# Calculated band gaps of crystals that contain sulfur

The following 17 crystals that contain sulfur are shown with band gaps. The calculations used revPBE and were run in GPAW. The crystal structures used here were relaxed beforehand with PBE. The mean atomic mass is not a calculated result. It follows from the formula.

| crystal | band gap (eV) | mean atomic mass (u) |
|---|---|---|
| GaW4S8 (F-43m) | 0.00 | 81.66 |
| MnS (rock salt) | 0.00 | 43.50 |
| ZnPbS2 (I4/mcm) | 0.00 | 84.17 |
| Hf2S (P6_3/mmc) | 0.00 | 129.68 |
| Ge4TeSeS2 (I-4m2) | 0.00 | 70.15 |
| CuS (P6_3/mmc) | 0.00 | 47.80 |
| CuSO4 (F-43m) | 0.00 | 26.60 |
| MgPbS2 (I4/mcm) | 0.17 | 73.91 |
| CdS (rock salt) | 0.33 | 72.23 |
| MgPbSeS (Pmm2) | 0.39 | 85.63 |
| InAgS2 (I-42d) | 0.41 | 71.70 |
| Pb2SeS (Pmm2) | 0.49 | 131.36 |
| Cu2BiSbS4 (P2_1/m) | 0.55 | 73.26 |
| CdPb3Te3S (Pmm2) | 0.56 | 143.61 |
| ZnCdHgS3 (P3m1) | 0.61 | 79.09 |
| GaCuS2 (I-42d) | 0.74 | 49.35 |
| MgZn6CdS8 (P-42m) | 2.07 | 49.09 |

Knowing the band gap of a crystal here says little about its mean atomic mass. The 4 crystals that contain cadmium have a mean band gap of 0.89 eV. The rest average 0.21 eV.